**Table of formation energy, density of states near the Fermi level and lattice parameter a for crystals of space group P3m1 that contain nitrogen**

Below are calculated values of formation energy, density of states near the Fermi level and lattice parameter a for 15 crystals of space group P3m1 that contain nitrogen. All calculations used r2SCAN in VASP 6.6.1.

```json
[
  {"crystal": "AlMoN2", "formation energy (eV/atom)": -0.80, "DOS within 0.2 eV of the Fermi level (states/eV per atom)": 0.735, "a (Å)": 2.9940},
  {"crystal": "HfTaVN3", "formation energy (eV/atom)": -1.37, "DOS within 0.2 eV of the Fermi level (states/eV per atom)": 0.574, "a (Å)": 3.0990},
  {"crystal": "Nb2VCN2", "formation energy (eV/atom)": -0.97, "DOS within 0.2 eV of the Fermi level (states/eV per atom)": 0.543, "a (Å)": 3.0535},
  {"crystal": "NbVCN", "formation energy (eV/atom)": -0.88, "DOS within 0.2 eV of the Fermi level (states/eV per atom)": 0.508, "a (Å)": 2.9391},
  {"crystal": "TiW3N4", "formation energy (eV/atom)": -0.50, "DOS within 0.2 eV of the Fermi level (states/eV per atom)": 0.462, "a (Å)": 2.9886},
  {"crystal": "ZrHfSiN3", "formation energy (eV/atom)": -1.18, "DOS within 0.2 eV of the Fermi level (states/eV per atom)": 0.328, "a (Å)": 2.9862},
  {"crystal": "ZrHfCN", "formation energy (eV/atom)": -1.42, "DOS within 0.2 eV of the Fermi level (states/eV per atom)": 0.286, "a (Å)": 3.2054},
  {"crystal": "ZrHf2CN2", "formation energy (eV/atom)": -1.75, "DOS within 0.2 eV of the Fermi level (states/eV per atom)": 0.255, "a (Å)": 3.2428},
  {"crystal": "Hf2NbC2N", "formation energy (eV/atom)": -1.25, "DOS within 0.2 eV of the Fermi level (states/eV per atom)": 0.235, "a (Å)": 3.2313},
  {"crystal": "B2SbN", "formation energy (eV/atom)": 0.79, "DOS within 0.2 eV of the Fermi level (states/eV per atom)": 0.213, "a (Å)": 3.2237},
  {"crystal": "AlInSbN", "formation energy (eV/atom)": -0.10, "DOS within 0.2 eV of the Fermi level (states/eV per atom)": 0.190, "a (Å)": 3.9145},
  {"crystal": "AlIn2SbN2", "formation energy (eV/atom)": -0.26, "DOS within 0.2 eV of the Fermi level (states/eV per atom)": 0.189, "a (Å)": 3.2756},
  {"crystal": "AlB3Sb2N2", "formation energy (eV/atom)": 0.29, "DOS within 0.2 eV of the Fermi level (states/eV per atom)": 0.177, "a (Å)": 3.3322},
  {"crystal": "Al2InPN2", "formation energy (eV/atom)": -0.60, "DOS within 0.2 eV of the Fermi level (states/eV per atom)": 0.057, "a (Å)": 3.4819},
  {"crystal": "Al4PN3", "formation energy (eV/atom)": -1.18, "DOS within 0.2 eV of the Fermi level (states/eV per atom)": 0.034, "a (Å)": 3.2692}
]
```

Of all entries, AlInSbN has the largest lattice parameter a (3.9145 Å). The smallest belongs to NbVCN (2.9391 Å). As a rule, the lattice parameter a is smaller for the crystals whose density of states near the Fermi level is higher. The tendency does not hold for HfTaVN3 and ZrHfSiN3. Although HfTaVN3 has the higher density of states near the Fermi level, 0.574 states/eV per atom against 0.328 states/eV per atom, its lattice parameter a of 3.0990 Å is larger than the 2.9862 Å of ZrHfSiN3.